This section collects quasiparticle mass enhancement, Sommerfeld coefficient and maximum lasting d-shell moment for 8 crystals of space group P3m1. The values are results of PBEsol+DMFT calculations carried out with w2dynamics 1.1.5 on the bands of Quantum ESPRESSO 7.5. The geometries were taken from an earlier relaxation with PBEsol. The calculations assume a paramagnet at 600 K.

```
crystal   mass enhancement  Sommerfeld coefficient γ (mJ/(K²·mol of atoms))  max. lasting moment of a d shell (μB)
AuPd2Sn               1.03                                            0.821                                  0.016
TiTa3N2               1.04                                            1.005                                  0.043
W3MoN4                1.03                                            1.538                                  0.117
Ta3MoN2               1.06                                            1.317                                  0.138
NbAlN2                1.11                                            1.246                                  0.143
WMoSi2C4              1.08                                            1.213                                  0.161
Ta3VCN3               1.13                                            1.020                                  0.214
VW3N4                 1.19                                            2.281                                  0.396
```

The quasiparticle mass enhancement and the maximum lasting d-shell moment tend to rise together: a larger quasiparticle mass enhancement usually comes with a larger maximum lasting d-shell moment. An exception is found in TiTa3N2 and W3MoN4. The quasiparticle mass enhancement is 1.04 for TiTa3N2 and 1.03 for W3MoN4, so TiTa3N2 has the larger quasiparticle mass enhancement, while its maximum lasting d-shell moment, 0.043 μB, is smaller than that of W3MoN4, 0.117 μB.